Calculated work function and density of states near the Fermi level in films that contain germanium

Each row holds one of 10 films that contain germanium. The columns give work function and density of states near the Fermi level. The values come from calculations with LDA in CP2K. Before these calculations, all structures were relaxed with PBEsol.

| crystal | crystal structure | film | work function (eV) | DOS within 0.2 eV of the Fermi level (states/eV per atom) |
|---|---|---|---|---|
| TiSiGe(100) | C2/m | 6.9 Å | 4.362 | 0.494 |
| Ni4SiGe(100) | Pmn2_1 | 7.5 Å | 5.031 | 0.665 |
| Si4GeC(11-20) | P3m1 | 7.2 Å | 4.802 | 0.236 |
| MnFeGe2(100) | P2_1 | 4.6 Å | 4.700 | 0.718 |
| SiGe6C(11-20) | P3m1 | 5.7 Å | 4.693 | 0.382 |
| Si2GeC(100) | Pmn2_1 | 5.1 Å | 4.904 | 0.447 |
| MgMnGe(100) | – | 8 Å, Mg at the surface | 4.264 | 0.755 |
| LaTiGe2(001) | Cmcm | 4.1 Å | 3.370 | 1.417 |
| Ni2SiGe(010) | Pmn2_1 | 10.5 Å | 4.655 | 0.429 |
| YAl2Ge2(11-20) | P-3m1 | 6.4 Å | 4.106 | 0.312 |

The work function ranges from 3.370 eV for LaTiGe2(001) to 5.031 eV for Ni4SiGe(100). Across this table, knowing the work function of a crystal says little about its density of states near the Fermi level.